The table below lists the Poisson's ratio and shear modulus of 9 crystals of space group Pa-3 that contain tellurium, all calculated with PBEsol in VASP.

```
crystal  Poisson's ratio  shear modulus (GPa)
OsTe2               0.23                   96
FeTe2               0.19                   90
RuTe2               0.23                   84
RhTe2               0.28                   57
NiTe2               0.31                   41
PtTe2               0.37                   30
PdTe2               0.36                   28
MgTe2               0.27                   23
CdTe2               0.35                   15
```

Of the crystals in the table, OsTe2 has the highest shear modulus, 96 GPa, and CdTe2 has the lowest, 15 GPa. Compare the shear modulus with the Poisson's ratio: where the first is higher, the second is usually lower. Compare NiTe2 with MgTe2. Although NiTe2 has the higher shear modulus of the two (41 GPa against 23 GPa), its Poisson's ratio of 0.31 is higher than the 0.27 of MgTe2. One more exception: the shear modulus is higher for PtTe2 (30 GPa) than for CdTe2 (15 GPa), but the Poisson's ratio of PtTe2, 0.37, is higher than the 0.35 found for CdTe2.